## Crystals of three elements: volume per atom and density

For 11 crystals of three elements, the volume per atom and density were calculated at the PET-OMat-S level using UPET 0.3.1. The results are collected in the following table.

| crystal | volume per atom (Å³) | density (g/cm³) |
|---|---|---|
| MnGaPt (P6_3/mmc) | 15.08 | 11.73 |
| B3SbP2 (I-4m2) | 13.75 | 4.35 |
| V2WC3 (P-62c) | 9.66 | 9.22 |
| TiNi2W (P4/mmm) | 13.31 | 10.88 |
| ZrTa2Ga9 (C2/m) | 16.52 | 9.05 |
| GeNi2O4 (spinel) | 10.27 | 5.87 |
| Al5CoRu4 (P4/mmm) | 13.22 | 7.51 |
| Sc3MnS4 (Pm-3m) | 17.61 | 3.75 |
| Mn3Fe2Pt (P-3m1) | 12.45 | 10.48 |
| Au9HgSn2 (C2) | 19.41 | 15.76 |
| ScHfN2 (P4/mmm) | 11.53 | 9.05 |

The largest volume per atom in the table belongs to Au9HgSn2, with 19.41 Å³. The smallest belongs to V2WC3, with 9.66 Å³. The volume per atom and the density show no clear relation in this table. Density follows from two quantities: the mean atomic mass in u and the volume per atom in Å³. Their ratio, times 1.6605, is the density in g/cm³.